Below are 16 crystals of space group P2/m that contain gold with their formation energy, density and lattice parameter a. The values come from MACE-MPA-0 calculations run in MACE. The mean atomic mass is given for reference. It is derived from the formula, not computed.

| crystal | formation energy (eV/atom) | density (g/cm³) | mean atomic mass (u) | a (Å) |
|---|---|---|---|---|
| In4Ni7Au | -0.07 | 10.177 | 88.9 | 5.3373 |
| In4Co7Au | 0.19 | 10.209 | 89.1 | 5.3651 |
| In4Cu7Au | 0.04 | 9.635 | 91.8 | 5.4958 |
| Ni2AgAu | 0.22 | 12.007 | 105.6 | 4.6729 |
| CoCu2AuSn4 | -0.05 | 8.972 | 107.2 | 5.2768 |
| Cu3AuSn4 | -0.06 | 8.711 | 107.8 | 5.2249 |
| In2NiAu | -0.15 | 9.878 | 121.3 | 5.6936 |
| AgAuRh2 | 0.20 | 13.355 | 127.7 | 4.8398 |
| CoAgAu2Sn4 | -0.09 | 9.804 | 129.4 | 5.4850 |
| InCuAu2Sn4 | -0.07 | 8.914 | 130.9 | 5.5754 |
| CuAuSnBi | -0.05 | 10.679 | 147.1 | 5.3633 |
| LiAu2Pt | -0.28 | 15.026 | 149.0 | 4.9811 |
| NiAu2Pt | 0.10 | 17.051 | 161.9 | 4.8295 |
| AgAuPt2 | -0.02 | 17.453 | 173.8 | 4.8816 |
| Au2PdPt | -0.01 | 17.350 | 173.9 | 4.9604 |
| AgAu2Pt | 0.00 | 16.756 | 174.2 | 5.0991 |

At one end of the lattice parameter a column stands In2NiAu with 5.6936 Å. At the other end stands Ni2AgAu with 4.6729 Å. As a rule here, the density is lower in crystals whose lattice parameter a is larger.

Compare In2NiAu with Cu3AuSn4. With 5.6936 Å against 5.2249 Å, In2NiAu has the larger lattice parameter a. Its density, however, is higher, at 9.878 g/cm³ against 8.711 g/cm³. Au2PdPt and Ni2AgAu also go against the tendency. Au2PdPt has the larger lattice parameter a (4.9604 Å against 4.6729 Å), yet its density is higher than that of Ni2AgAu: 17.350 g/cm³ against 12.007 g/cm³. Taken as a group, the 5 crystals that contain indium have a mean lattice parameter a of 5.4934 Å. The remaining crystals have a mean of 5.0559 Å.